For 9 point defects in crystals that contain zirconium we give the defect formation energy, outward shift of the neighbours and maximum shift of a host atom. All values were computed with MACE-MPA-0 using MACE 0.3.16.

```
crystal	crystal structure	defect	defect formation energy (eV)	mean outward shift of neighbours (Å)	max. shift of a host atom (Å)
ZrHf5N6	P2/m	Hf vacancy (site 3 of 3), cell of 23 atoms	2.236	0.098	0.1
ZrTiNbN3	Imm2	Ti-on-Zr antisite, cell of 30 atoms	-0.068	-0.067	0.1
Ba2ZrTaO6	Fm-3m	Ta vacancy, cell of 39 atoms	3.975	0.162	0.3
ZrHfTi2O8	I-4m2	Zr-on-Ti antisite (site 2 of 2), cell of 36 atoms	0.849	0.126	0.1
ZrHfO4	Pmmn	Hf-on-Zr antisite, cell of 48 atoms	-0.608	-0.029	0.0
ZrTaNb2Si8	C222	Si vacancy (next to 3 Nb, 9 Si and 2 Zr), cell of 35 atoms	1.637	-0.023	0.2
ZrZn3Ni2	P6/mmm	Ni-on-Zn antisite, cell of 36 atoms	0.022	-0.036	0.1
ZrPI	–	Zr-on-I antisite, sheet, cell of 36 atoms	3.876	0.332	1.0
ZrNi2	cubic Laves	Zr vacancy, cell of 23 atoms	-0.390	-0.075	0.6
```

At 3.975 eV, the defect formation energy of the Ta vacancy in Ba2ZrTaO6 is the highest in the table. That of the Hf-on-Zr antisite in ZrHfO4, -0.608 eV, is the lowest. Crystals with a larger outward shift of the neighbours mostly have a higher defect formation energy as well. The Hf-on-Zr antisite in ZrHfO4 and the Ti-on-Zr antisite in ZrTiNbN3 go against this: the Hf-on-Zr antisite in ZrHfO4 has the larger outward shift of the neighbours (-0.029 Å against -0.067 Å), yet its defect formation energy is lower (-0.608 eV against -0.068 eV).

Defect energies here are for neutral defects, with atoms exchanged with the pure elements.